Results for crystals of space group P-4m2: shear modulus, band gap and Grüneisen parameter

The table lists the shear modulus, band gap and Grüneisen parameter of 7 crystals of space group P-4m2, which we calculate with PBEsol in VASP.

| crystal | shear modulus (GPa) | band gap (eV) | Grüneisen parameter at 300 K |
|---|---|---|---|
| AlGa3Sb4 | 30.66 | 0.3 | 0.69 |
| Cu2ICl | 13.45 | 0.7 | 1.15 |
| LuYNi2Sb2 | 64.73 | 0.2 | 1.66 |
| Nb2FeRuSb2 | 77.43 | 0.3 | 1.63 |
| Hf2SiGeS2 | 98.00 | 0.0 | 1.58 |
| ZrTiNi2Sn2 | 75.76 | 0.5 | 1.57 |
| Li2ZnCdAs2 | 37.31 | 0.2 | 1.34 |

Crystals with a larger Grüneisen parameter mostly have a higher shear modulus as well. LuYNi2Sb2 and Hf2SiGeS2 go against this tendency: LuYNi2Sb2 has the larger Grüneisen parameter (1.66 against 1.58), yet its shear modulus is lower, 64.73 GPa against 98.00 GPa. AlGa3Sb4 gives the smallest Grüneisen parameter we find in this table, 0.69, while LuYNi2Sb2 gives the largest Grüneisen parameter, 1.66.